For 11 crystals of space group P3m1, the following table gives the degree of spin polarisation near the Fermi level, Fermi velocity and net spin moment per atom. These values come from calculations with PW91, carried out in SIESTA. It should be kept in mind that the geometries come from a prior relaxation with PBEsol. The column for mean atomic mass stands apart from the rest, because it is determined by the formula rather than obtained from the calculations.

| crystal | degree of spin polarisation (%) | mean Fermi velocity (×10⁵ m/s) | mean atomic mass (u) | net moment per atom (μB) |
|---|---|---|---|---|
| VFeC | 20 | 2.33 | 39.60 | 0.4 |
| GaCuO2 | 18 | 1.35 | 41.32 | 0.0 |
| TiCo2Cu | 30 | 2.58 | 57.32 | 0.8 |
| NbCo2Cu | 48 | 3.19 | 68.58 | 0.8 |
| HfCo2Cu | 45 | 2.83 | 89.98 | 0.8 |
| TaCo2Cu | 48 | 2.88 | 90.59 | 0.7 |
| Co2CuW | 43 | 2.72 | 91.31 | 0.6 |
| AlCoPt | 34 | 3.00 | 93.67 | 0.3 |
| FeCoPt | 69 | 2.81 | 103.29 | 1.6 |
| CoCuPt | 63 | 3.74 | 105.85 | 0.6 |
| CoPdPt | 67 | 3.84 | 120.14 | 0.9 |

- CoPdPt stands out with a Fermi velocity of 3.84 ×10⁵ m/s, the highest in the table, while the Fermi velocity of GaCuO2, at 1.35 ×10⁵ m/s, is the lowest.
- A general trend links the two properties, in that a higher mean atomic mass usually comes with a higher Fermi velocity.
- FeCoPt and NbCo2Cu run against this tendency. FeCoPt has the higher mean atomic mass (103.29 u against 68.58 u), while its Fermi velocity of 2.81 ×10⁵ m/s is lower than the 3.19 ×10⁵ m/s of NbCo2Cu.
- Likewise, Co2CuW has a higher mean atomic mass than HfCo2Cu, at 91.31 u compared with 89.98 u, and yet the Fermi velocity of Co2CuW (2.72 ×10⁵ m/s) is lower than that of HfCo2Cu (2.83 ×10⁵ m/s).
- Averaged over the 4 crystals that contain platinum, the Fermi velocity comes to 3.35 ×10⁵ m/s. The remaining crystals give a mean of 2.55 ×10⁵ m/s.